For 12 crystals of two elements, the density of states near the Fermi level and mean nearest-neighbour distance given below were calculated with r2SCAN in VASP.

```
crystal     structure  DOS within 0.2 eV of the Fermi level (states/eV per atom)  mean nearest-neighbour distance (Å)
Be2Ge    antifluorite                                                      0.066                               2.3208
Ga2Se3           C2/m                                                      0.086                               2.4421
V3Ga             Cmmm                                                      0.904                               2.5699
PtW3            Pm-3n                                                      0.874                               2.5809
GaIr3      Cu3Au type                                                      1.089                               2.7248
LuGe2            Cmmm                                                      0.343                               2.7339
NbRu             R-3m                                                      1.233                               2.7555
Nb3Au2         I4/mmm                                                      0.650                               2.8429
ScGa        CsCl type                                                      0.409                               2.8945
Au3Sn           Fm-3m                                                      0.199                               2.9281
Mn3Pb      Cu3Au type                                                      1.149                               2.9543
LuAg2          I4/mmm                                                      0.324                               2.9773
```

No crystal in the table exceeds LuAg2 in mean nearest-neighbour distance, at 2.9773 Å, and none falls below Be2Ge, at 2.3208 Å. Between the density of states near the Fermi level and the mean nearest-neighbour distance of these crystals there is no clear connection.